For this part of the report, 8 crystals of two elements were calculated with PBE+D4 in VASP 6.6.1, and their volume per atom, effective electron mass, effective hole mass and band gap are given in the table.

| crystal | volume per atom (Å³) | electron mass (mₑ) | hole mass (mₑ) | band gap (eV) |
|---|---|---|---|---|
| HgS (P3_221) | 23.837 | 0.7 | 1.051 | 1.216 |
| HgTe (P3_221) | 30.259 | 0.6 | 0.793 | 0.404 |
| MgH2 (rutile) | 9.903 | 0.5 | 0.982 | 3.741 |
| CaS (rock salt) | 22.688 | 0.4 | 0.492 | 2.317 |
| BeS (zinc blende) | 14.067 | 0.4 | 0.460 | 3.079 |
| BeTe (zinc blende) | 21.907 | 0.4 | 0.278 | 1.926 |
| AlN (wurtzite) | 10.382 | 0.3 | 0.670 | 4.255 |
| ZnTe (zinc blende) | 28.224 | 0.1 | 0.190 | 1.280 |

I found that a larger band gap usually went together with a smaller volume per atom. This did not hold for CaS and BeTe. The band gap of CaS was larger, 2.317 eV against 1.926 eV, yet its volume per atom was larger, 22.688 Å³ against 21.907 Å³. The 3 crystals that contain tellurium had a mean band gap of 1.203 eV, while the mean for the remaining crystals was 2.922 eV.